### A table of Poisson's ratio, shear modulus, maximum zone-centre phonon frequency without LO shift and longitudinal speed of sound for crystals of space group I4/mmm

Each row is one of 14 crystals of space group I4/mmm, with its Poisson's ratio, shear modulus, maximum zone-centre phonon frequency without LO shift and longitudinal speed of sound as calculated with MACE-MPA-0 in MACE 0.3.16.

```
crystal   Poisson's ratio  shear modulus (GPa)  max. phonon at Γ, no LO shift (cm⁻¹)  longitudinal speed of sound (km/s)
WSi2                 0.23                  202                                   407                                7.68
NbAl5Ni2             0.24                   93                                   371                                7.27
Al3Ru4Mo             0.28                  128                                   335                                7.01
Zr2HfN3              0.29                  128                                   453                                6.81
Sr2AlO4              0.28                   52                                   542                                6.01
SrMnSi2              0.30                   30                                   319                                5.11
Ba3Ru2O7             0.32                   47                                   508                                5.08
La2P                 0.27                   35                                   222                                4.15
K5Sr2As3             0.26                   11                                   143                                3.42
SrGe4                0.41                    9                                   168                                3.39
Sn3Te2S              0.29                   20                                   167                                3.39
K5Sr2Sb3             0.25                   10                                   130                                3.14
Y2InTl5              0.30                   23                                   120                                2.82
K5Sr2Bi3             0.26                    8                                   119                                2.59
```

Broadly, crystals with a higher maximum zone-centre phonon frequency without LO shift also have a higher longitudinal speed of sound, though not every pair follows this. Not every pair fits. With 508 cm⁻¹, Ba3Ru2O7 has a higher maximum zone-centre phonon frequency without LO shift than Al3Ru4Mo (335 cm⁻¹), and still its longitudinal speed of sound of 5.08 km/s is lower than that of Al3Ru4Mo, 7.01 km/s.